### Data set of crystals of space group P4/mmm that contain nickel: density of states near the Fermi level and net spin moment per atom

The table below gives density of states near the Fermi level and net spin moment per atom for 6 crystals of space group P4/mmm that contain nickel, calculated with SCAN using VASP 6.6.1. The structures used here are not relaxed with the same method. They were relaxed earlier with PBEsol. The mean atomic mass is included for reference. It follows from the formula and involves no calculation of the crystal.

```
crystal    DOS within 0.2 eV of the Fermi level (states/eV per atom)  mean atomic mass (u)  net moment per atom (μB)
Fe6NiPt                                                        0.615                 73.61                     2.272
Ni3Pd                                                          1.179                 70.62                     0.620
Fe2NiRu                                                        1.303                 67.86                     1.764
MnFeNi6                                                        0.441                 57.87                     1.353
FeNi                                                           0.581                 57.27                     1.726
La2NiGeO6                                                      0.034                 50.51                     0.190
```

As a rule, the density of states near the Fermi level is higher where the mean atomic mass is higher. This is a tendency, not a strict law. Fe6NiPt and Fe2NiRu are an example where the tendency fails: the mean atomic mass of Fe6NiPt is higher (73.61 u against 67.86 u), and still its density of states near the Fermi level, 0.615 states/eV per atom, is lower than the 1.303 states/eV per atom found for Fe2NiRu. The density of states near the Fermi level ranges from 0.034 states/eV per atom for La2NiGeO6 to 1.303 states/eV per atom for Fe2NiRu.